### Point defects in crystals that contain nickel: outward shift of the neighbours and maximum shift of a host atom

The table below lists the outward shift of the neighbours and maximum shift of a host atom of 10 point defects in crystals that contain nickel, all calculated with EAM in LAMMPS.

| crystal | crystal structure | defect | mean outward shift of neighbours (Å) | max. shift of a host atom (Å) |
|---|---|---|---|---|
| CoNi3 | I4/mmm | Co-on-Ni antisite (site 1 of 2), cell of 32 atoms | 0.00 | 0.00 |
| Fe2Co3Ni3 | P4mm | Ni-on-Fe antisite (next to 4 Co and 8 Ni), cell of 32 atoms | 0.00 | 0.00 |
| FeNi4 | I4/m | Fe-on-Ni antisite, cell of 30 atoms | 0.00 | 0.01 |
| FeNi3 | Cu3Au type | Fe vacancy, cell of 31 atoms | −0.03 | 0.03 |
| TiTaNi4 | F-43m | Ni-on-Ta antisite, cell of 24 atoms | 0.00 | 0.03 |
| CoNi3Pd4 | R-3m | Pd-on-Co antisite, cell of 32 atoms | 0.04 | 0.04 |
| NiAu | R-3m | Au-on-Ni antisite, cell of 32 atoms | 0.04 | 0.06 |
| Al3CoNi2 | P-3m1 | Ni-on-Al antisite (next to 2 Co and 6 Ni), cell of 36 atoms | 0.05 | 0.08 |
| Al7Ni | C2/m | Al vacancy (next to 11 Al and 1 Ni), cell of 31 atoms | −0.05 | 0.18 |
| ZrNi5 | F-43m | Ni vacancy (6-fold site), cell of 23 atoms | −0.23 | 0.29 |

The outward shift of the neighbours is largest for the Ni-on-Al antisite in Al3CoNi2 (0.05 Å) and smallest for the Ni vacancy in ZrNi5 (−0.23 Å). No obvious pattern links the outward shift of the neighbours of these crystals to their maximum shift of a host atom.